Crystals with the rock-salt structure and their density and lattice parameter a

We report the density and lattice parameter a of 8 crystals with the rock-salt structure. The values were obtained from LDA calculations in VASP. The mean atomic mass in the table is not a result of the calculations. It follows directly from the chemical formula.

<table>
<tr><th>crystal</th><th>density (g/cm³)</th><th>a (Å)</th><th>mean atomic mass (u)</th></tr>
<tr><td>NiSi</td><td>5.75</td><td>4.65</td><td>43.39</td></tr>
<tr><td>BAs</td><td>6.06</td><td>4.55</td><td>42.87</td></tr>
<tr><td>InPd</td><td>9.66</td><td>5.34</td><td>110.62</td></tr>
<tr><td>YPt</td><td>10.57</td><td>5.63</td><td>141.99</td></tr>
<tr><td>TaSb</td><td>11.81</td><td>5.54</td><td>151.35</td></tr>
<tr><td>TaBi</td><td>13.94</td><td>5.71</td><td>194.96</td></tr>
<tr><td>TaC</td><td>14.82</td><td>4.42</td><td>96.48</td></tr>
<tr><td>PtRh</td><td>15.25</td><td>5.06</td><td>149.00</td></tr>
</table>

A larger lattice parameter a generally goes with a higher mean atomic mass, although not in every case. The tendency does not hold for NiSi and TaC. Although NiSi has a larger lattice parameter a, 4.65 Å compared with 4.42 Å, its mean atomic mass of 43.39 u is lower than the 96.48 u of TaC.